# Computed bulk modulus, Young's modulus, band gap and Poisson's ratio for crystals that contain yttrium

The 9 crystals that contain yttrium in the table below were treated with r2SCAN in VASP, and their calculated bulk modulus, Young's modulus, band gap and Poisson's ratio are listed.

| crystal | structure | bulk modulus (GPa) | Young's modulus (GPa) | band gap (eV) | Poisson's ratio |
|---|---|---|---|---|---|
| YNiBi | half-Heusler | 87.1 | 135 | 0.3 | 0.2425 |
| Y3InP4 | Pm-3m | 86.9 | 133 | 0.0 | 0.2440 |
| YBi | rock salt | 58.7 | 90 | 0.0 | 0.2447 |
| YScO3 | R-3 | 165.3 | 191 | 5.0 | 0.3071 |
| YGa2InN4 | P2/m | 187.7 | 202 | 0.7 | 0.3207 |
| YN | P6_3/mmc | 137.7 | 146 | 1.1 | 0.3227 |
| CsYCdN2 | P-4m2 | 42.8 | 42 | 0.4 | 0.3369 |
| YBiO3 | P3m1 | 126.8 | 114 | 3.0 | 0.3502 |
| Y2CuAgO4 | P-6m2 | 120.9 | 91 | 2.4 | 0.3749 |

Crystals with a larger band gap generally have a higher bulk modulus as well. The comparison of YBiO3 with YGa2InN4 runs counter to this trend. Although YBiO3 has the larger band gap of the two (3.0 eV against 0.7 eV), its bulk modulus is lower (126.8 GPa against 187.7 GPa). A further exception is CsYCdN2: its band gap of 0.4 eV is larger than that of Y3InP4 (0.0 eV), yet its bulk modulus, 42.8 GPa, is lower than the 86.9 GPa found for Y3InP4. Crystals that contain oxygen, of which there are 3, show a mean band gap of 3.5 eV, against 0.4 eV for the rest of the table.